# Films with (001) faces: net spin moment per atom and density of states near the Fermi level

For 11 films with (001) faces, the net spin moment per atom and density of states near the Fermi level were calculated at the r2SCAN level using the unnamed code. The results are collected in the following table. These calculations start from structures relaxed with PBE.

| crystal | crystal structure | film | net moment per atom (μB) | DOS within 0.2 eV of the Fermi level (states/eV per atom) |
|---|---|---|---|---|
| GaMo4S8(001) | F-43m | 14.7 Å | 0.073 | 0.24 |
| TiAl5Co(001) | – | 13 Å, Ti at the surface | 0.077 | 0.47 |
| TiV3O8(001) | Immm | 9.8 Å | 0.250 | 0.33 |
| VO2(001) | rutile | 5.7 Å | 0.333 | 0.39 |
| Fe3Ni2Sb10(001) | – | 8 Å, Ni at the surface | 0.339 | 0.70 |
| Fe2TeO6(001) | P4_2/mnm | 17.9 Å | 1.037 | 0.31 |
| FeGe(001) | P2_13 | 9.3 Å | 1.102 | 0.64 |
| Mn2SiGe(001) | P2_1 | 9.2 Å | 1.333 | 0.45 |
| Fe2Ni(001) | I4/mmm | 16.6 Å | 2.131 | 0.72 |
| Fe(001) | bcc | 7.1 Å | 2.855 | 0.68 |
| MnFe6(001) | C2/m | 11.3 Å | 2.857 | 0.78 |

The density of states near the Fermi level ranges from 0.24 states/eV per atom for GaMo4S8(001) to 0.78 states/eV per atom for MnFe6(001). In general, the larger the net spin moment per atom, the higher the density of states near the Fermi level, although the trend is not strict. Compare Fe2TeO6(001) and TiAl5Co(001): the net spin moment per atom is 1.037 μB for Fe2TeO6(001) and 0.077 μB for TiAl5Co(001), so Fe2TeO6(001) has the larger net spin moment per atom. Its density of states near the Fermi level, however, is lower: 0.31 states/eV per atom against 0.47 states/eV per atom. Of the crystals in the table, 6 contain iron. Their mean density of states near the Fermi level is 0.64 states/eV per atom, against 0.38 states/eV per atom for the others.